**Band gap, density and volume per atom computed for crystals that contain tellurium**

Calculations with HSE06 in the unnamed code give the band gap, density and volume per atom of the 15 crystals that contain tellurium shown in the table. The mean atomic mass is not a result of the calculations. It follows directly from the chemical formula.

```
crystal         structure  band gap (eV)  density (g/cm³)  volume per atom (Å³)  mean atomic mass (u)
SnTe                  R3m           0.51             6.23                32.827                   123
AgInTe2              C2/m           0.00             7.28                27.241                   119
MnCdTe2             P-4m2           1.60             5.16                34.017                   106
Y2AsTe               R-3m           0.00             5.91                26.709                    95
SiTe2           CdI2 type           0.00             5.30                29.568                    94
Y2Sc4As3Te3           P-1           0.00             5.55                24.068                    80
Al2Ga2GeSb2Te          C2           1.27             4.72                28.022                    80
AlGaCu2Te2Se2          C2           1.54             5.33                24.810                    80
Zn4BeTe2Se3          Imm2           2.13             5.26                24.092                    76
LiAlTe2              P3m1           1.23             4.57                26.246                    72
LiAlTe2             I-42d           3.13             4.01                29.964                    72
Zn2BeTeSe2           P3m1           2.32             5.15                22.869                    71
Li2Al2TeSe3            C2           3.53             3.62                24.761                    54
TeO2             P4_12_12           4.16             5.75                15.364                    53
TeO2           P2_12_12_1           4.25             5.37                16.441                    53
```

Crystals with a larger volume per atom tend to have a higher mean atomic mass as well. An exception: LiAlTe2 (I-42d) has a larger volume per atom than Y2AsTe (29.964 Å³ and 26.709 Å³), but the mean atomic mass of LiAlTe2 (I-42d), 72 u, is lower than that of Y2AsTe, 95 u. A further exception is LiAlTe2 (P3m1). Its volume per atom is larger than that of Y2Sc4As3Te3 (26.246 Å³ against 24.068 Å³), yet its mean atomic mass is lower (72 u against 80 u). The largest volume per atom in the table belongs to MnCdTe2, with 34.017 Å³. The smallest belongs to TeO2 (P4_12_12), with 15.364 Å³.